# Calculated shear modulus, density of states near the Fermi level, elastic constant C33 and elastic constant C12 of crystals of three elements

This brief covers 14 crystals of three elements. Their shear modulus, density of states near the Fermi level, elastic constant C33 and elastic constant C12, as listed in the table, were calculated with PBE in CP2K.

| crystal | shear modulus (GPa) | DOS within 0.2 eV of the Fermi level (states/eV per atom) | C33 (GPa) | C12 (GPa) |
|---|---|---|---|---|
| In2SbP (P3m1) | 21.8 | 0.071 | 93.0 | 33 |
| Al2PN (R-3m) | 44.4 | 0.204 | 312.9 | 121 |
| NbAlC2 (P4/mmm) | 156.4 | 0.238 | 412.9 | 153 |
| Al2NiCu (P4/mmm) | 61.0 | 0.239 | 167.2 | 120 |
| Al2CuRh (P4/mmm) | 63.6 | 0.307 | 182.3 | 120 |
| LiInS (P4/mmm) | 17.8 | 0.343 | 123.2 | 12 |
| NiPdSi4 (R-3m) | 22.9 | 0.343 | 168.9 | 105 |
| ZrZn2In (P4/mmm) | 56.2 | 0.358 | 139.5 | 61 |
| Ti2AlN (P6_3/mmc) | 119.2 | 0.468 | 289.7 | 69 |
| ScAuTe2 (R3m) | 4.6 | 0.472 | 7.9 | 23 |
| LaPt2Sn (P4/mmm) | 23.8 | 0.482 | 137.0 | 85 |
| LaIn2Sn (P4/mmm) | 24.3 | 0.487 | 75.0 | 44 |
| YNi2Si2 (I4/mmm) | 72.1 | 0.634 | 222.0 | 63 |
| Ni2SeS (P-6m2) | 13.1 | 0.676 | 179.8 | 120 |

The highest elastic constant C12 in the table belongs to NbAlC2 (153 GPa). The lowest belongs to LiInS (12 GPa). Elastic constant C12 and elastic constant C33 broadly go together in this set, with a higher elastic constant C12 usually matched by a higher elastic constant C33. Al2NiCu and Ti2AlN run against this tendency. The elastic constant C12 of Al2NiCu is higher (120 GPa against 69 GPa), yet its elastic constant C33 is lower (167.2 GPa against 289.7 GPa). A further exception concerns NiPdSi4 and YNi2Si2. NiPdSi4 has the higher elastic constant C12 (105 GPa against 63 GPa), yet its elastic constant C33 (168.9 GPa) is lower than that of YNi2Si2 (222.0 GPa).